We report the electron affinity, ionisation energy and minimum direct gap of 9 films with (11-20) faces that contain tin. All values were computed with LDA in SIESTA 5.4.2. We used structures relaxed previously with PBE.

| crystal | crystal structure | film | electron affinity (eV) | ionisation energy (eV) | minimum direct gap (eV) |
|---|---|---|---|---|---|
| SnPbSeS(11-20) | R3m | 6.4 Å | 4.1 | 4.604 | 0.921 |
| SiGeSn2(11-20) | P3m1 | 8.6 Å, H-capped | 3.7 | 4.625 | 0.886 |
| SiGe2Sn(11-20) | R3m | 8.4 Å, H-capped | 3.7 | 4.654 | 1.192 |
| SnPbTeSe(11-20) | R3m | 6.7 Å | 4.2 | 4.692 | 0.794 |
| Si3Sn(11-20) | R3m | 10.2 Å, H-capped | 3.7 | 4.693 | 0.950 |
| Si2Ge3Sn(11-20) | P3m1 | 6.2 Å, H-capped | 3.5 | 4.795 | 1.511 |
| Si2GeSn(11-20) | R3m | 4.1 Å, H-capped | 3.2 | 5.105 | 1.972 |
| Si5Sn(11-20) | P3m1 | 4.0 Å, H-capped | 3.2 | 5.170 | 2.003 |
| ZnSnO3(11-20) | R3c | 5.4 Å | 5.8 | 6.863 | 1.097 |

A larger electron affinity usually goes with a smaller minimum direct gap in this set. An exception appears for ZnSnO3(11-20) and SiGeSn2(11-20). Their electron affinities are 5.8 eV and 3.7 eV, so the electron affinity of ZnSnO3(11-20) is larger. Their minimum direct gaps are 1.097 eV and 0.886 eV, so the minimum direct gap of ZnSnO3(11-20) is larger. We separate the 6 crystals that contain silicon from the rest. Their mean minimum direct gap is 1.419 eV, against 0.937 eV for the others.